## Results for crystals that contain nitrogen: band gaps

We calculated the band gaps of 10 crystals that contain nitrogen with LDA, using Quantum ESPRESSO, and collect the results here. The crystal structures were relaxed beforehand with r2SCAN. The mean atomic mass is included for reference and follows from the formula, not from any calculation.

| crystal | mean atomic mass (u) | band gap (eV) |
|---|---|---|
| ZrTa5CN5 (P3m1) | 90 | 0.0 |
| Ta2NbN3 (P-6) | 83 | 0.0 |
| HfTiSnN3 (I4mm) | 65 | 0.0 |
| Zr2HfNb2N5 (R3m) | 62 | 0.0 |
| Sc2AlIn2N5 (R3m) | 42 | 1.7 |
| Si3Sn3N8 (Pm) | 39 | 1.5 |
| NbV2CN2 (Pm) | 39 | 0.0 |
| ScAl2Ga2InN6 (Cm) | 36 | 2.0 |
| YSc3AlN5 (Cm) | 32 | 0.2 |
| AlGa2BN4 (Pm) | 29 | 3.0 |

The 4 crystals that contain aluminium have a mean band gap of 1.7 eV, and the others one of 0.2 eV. In general, crystals with a higher mean atomic mass have a smaller band gap, although the relation is only approximate. One exception is Sc2AlIn2N5, with a mean atomic mass of 42 u and a band gap of 1.7 eV, compared with YSc3AlN5, with a mean atomic mass of 32 u and a band gap of 0.2 eV. Its mean atomic mass is higher, but its band gap is larger.